Below are calculated density and volume per atom for 10 crystals that contain niobium. The calculations used SCAN and ran in VASP. No calculation went into the mean atomic mass. The formula determines it. Calculations like these cannot tell whether every one of these crystals can actually be made. Some exist only on paper.

```
crystal,mean atomic mass (u),density (g/cm³),volume per atom (Å³)
NbW (Cmmm),138.37,13.92,16.511
Ta3NbAs3P (C2),111.44,11.09,16.686
Nb6AlSn (Pm-3),87.89,8.18,17.838
HfNbN2 (P-6m2),74.85,11.21,11.090
TiNbGe4 (F222),71.88,7.52,15.877
TiNbPb2O6 (P4/mmm),65.12,8.47,12.768
NbS (NiAs type),62.48,6.60,15.724
HfTiNbN3 (P3m1),60.21,9.41,10.629
Nb4N3 (I4/mmm),59.09,8.31,11.814
NbV3O8 (Cmmm),31.14,5.02,10.295
```

In most cases, the crystal with the higher mean atomic mass also has the larger volume per atom. HfNbN2 and NbS go against the trend. The mean atomic mass is 74.85 u for HfNbN2 and 62.48 u for NbS. But the volume per atom is 11.090 Å³ for HfNbN2 and 15.724 Å³ for NbS, so it is smaller for HfNbN2.